Using VASP with r2SCAN (shifted to the G0W0@r2SCAN gap), we obtained the refractive indices at 589 nm of 8 crystals that contain sulfur, listed in the table below. Unlike the other columns, the mean atomic mass comes from the formula and not from the calculations.

| crystal | structure | mean atomic mass (u) | refractive index at 589 nm |
|---|---|---|---|
| CuBS2 | I-42d | 34.62 | 2.9 |
| Mg2GaAgS4 | I-42m | 44.31 | 2.2 |
| CuBSeS | P-4 | 46.35 | 3.0 |
| CuBSeS | I2_12_12_1 | 46.35 | 3.1 |
| Mg4GaInAg2S8 | Amm2 | 47.12 | 2.2 |
| ZnS | P6_3mc | 48.72 | 2.3 |
| Mg2InAgS4 | I-42m | 49.94 | 2.2 |
| CaWS4 | I4_1/a | 58.69 | 2.9 |

Knowing the refractive index at 589 nm of a crystal here says little about its mean atomic mass. Averaged over the 3 crystals that contain boron, the refractive index at 589 nm is 3.0. The remaining crystals average 2.4.